For 15 crystals of space group P4/nmm, the longitudinal speed of sound, shear modulus and elastic constant C13 were determined by calculation. The method was PET-OMat-S and the code was UPET.

```
crystal   longitudinal speed of sound (km/s)  shear modulus (GPa)  C13 (GPa)
NaHgSb                                 2.178                 6.45         19
NaAuSe                                 2.548                 9.16         27
NaEuInHg                               2.387                12.22         20
KLiSe                                  3.964                15.08         16
SrClF                                  4.503                23.07         35
EuPd2Ge2                               3.748                23.53         88
ThBi2                                  2.925                24.23         40
LaPdSb2                                3.483                24.85         47
SmBiTe                                 3.162                27.37         22
YTiGa                                  4.649                32.88         45
ScHfSn                                 3.877                33.18         52
CoAg                                   4.174                38.83        104
Ti2CoCu                                5.816                61.49        109
TaSeN                                  4.931                69.64        114
TaRuN                                  6.097               161.26        159
```

- The highest longitudinal speed of sound in the table belongs to TaRuN (6.097 km/s), and the lowest to NaHgSb (2.178 km/s).
- In broad terms, the shear modulus tends to be higher where the longitudinal speed of sound is higher.
- One exception is KLiSe relative to SmBiTe. The longitudinal speed of sound is 3.964 km/s for KLiSe and 3.162 km/s for SmBiTe, but the shear modulus of KLiSe, 15.08 GPa, is lower than the 27.37 GPa of SmBiTe.
- Another deviation concerns SrClF and LaPdSb2. Although the longitudinal speed of sound of SrClF is higher (4.503 km/s versus 3.483 km/s), its shear modulus is lower (23.07 GPa versus 24.85 GPa).
- Among the 3 crystals that contain sodium, the mean longitudinal speed of sound is 2.371 km/s. The remaining crystals have a mean of 4.277 km/s.